# Change in volume per atom and distance to the site's neighbours for a set of point defects in crystals that contain lanthanum

For 10 point defects in crystals that contain lanthanum, the table gives change in volume per atom and distance to the site's neighbours. The values come from PBEsol calculations that I run in GPAW.

| crystal | crystal structure | defect | change in volume (%) | mean distance to neighbours (Å) |
|---|---|---|---|---|
| LaLuO3 | Pnma | 8.33% Cl | 6.8 | 2.743 |
| LaB6 | Pm-3m | 4.17% Al | 5.7 | 2.000 |
| KLaTi2O6 | P4/mmm | 8.33% Cl | 5.6 | 2.364 |
| LaRhSi3 | I4mm | 16.7% Ga | 1.8 | 2.642 |
| KLaO2 | R-3m | Ba-doped, cell of 28 atoms | 1.5 | 2.640 |
| CsLaS2 | R-3m | As-doped, cell of 28 atoms | 1.0 | 3.025 |
| La2In8Co | P4/mmm | 6.25% Pb | 0.7 | 3.324 |
| LaPtSb | half-Heusler | Sn-doped, cell of 24 atoms | 0.3 | 2.909 |
| LaCeRu4 | F-43m | Y-doped, cell of 24 atoms | 0.0 | 3.145 |
| La2O3 | P-3m1 | F-doped, +1.5% biaxial strain in the (0001) plane, cell of 30 atoms | -0.2 | 2.806 |

The change in volume per atom ranges from -0.2 % for F-doped La2O3 up to 6.8 % for LaLuO3 with 8.33% Cl. Crystals with a larger change in volume per atom mostly have a smaller distance to the site's neighbours, though not without exception. La2In8Co with 6.25% Pb and F-doped La2O3 go against this: La2In8Co with 6.25% Pb has the larger change in volume per atom (0.7 % against -0.2 %), yet its distance to the site's neighbours is larger, 3.324 Å against 2.806 Å.